This table gives 8 point defects in crystals that contain phosphorus with their maximum atomic spin moment and gap between filled and empty levels, calculated in the unnamed code with r2SCAN. Structures were relaxed beforehand with PBE.

```json
[
  {"crystal": "TiVP4O14", "crystal structure": "P1", "defect": "V-on-P antisite (site 2 of 4), cell of 40 atoms", "max. spin moment of an atom (μB)": 0.812, "gap between filled and empty levels (eV)": 0.772},
  {"crystal": "Sc2P3H3O9", "crystal structure": "P6_3/m", "defect": "H vacancy, cell of 33 atoms", "max. spin moment of an atom (μB)": 0.102, "gap between filled and empty levels (eV)": 2.405},
  {"crystal": "SrFe2P4O14", "crystal structure": "P-1", "defect": "Fe vacancy (site 2 of 2), cell of 41 atoms", "max. spin moment of an atom (μB)": 3.880, "gap between filled and empty levels (eV)": 0.000},
  {"crystal": "TiPN3", "crystal structure": "Amm2", "defect": "C-doped, cell of 30 atoms", "max. spin moment of an atom (μB)": 0.293, "gap between filled and empty levels (eV)": 0.590},
  {"crystal": "KCrP2S7", "crystal structure": "C2", "defect": "14.3% As", "max. spin moment of an atom (μB)": 2.673, "gap between filled and empty levels (eV)": 1.183},
  {"crystal": "Y2P3H6F3", "crystal structure": "P321", "defect": "H vacancy, cell of 41 atoms", "max. spin moment of an atom (μB)": 0.084, "gap between filled and empty levels (eV)": 1.319},
  {"crystal": "In2PN", "crystal structure": "P-4m2", "defect": "P vacancy, cell of 31 atoms", "max. spin moment of an atom (μB)": 0.056, "gap between filled and empty levels (eV)": 0.000},
  {"crystal": "AgBiP2S6", "crystal structure": "–", "defect": "Pb-doped, sheet, cell of 30 atoms", "max. spin moment of an atom (μB)": 0.072, "gap between filled and empty levels (eV)": 0.000}
]
```

Sorting by gap between filled and empty levels gives no clear trend in maximum atomic spin moment. Maximum atomic spin moment is largest for the Fe vacancy in SrFe2P4O14 (3.880 μB) and smallest for the P vacancy in In2PN (0.056 μB).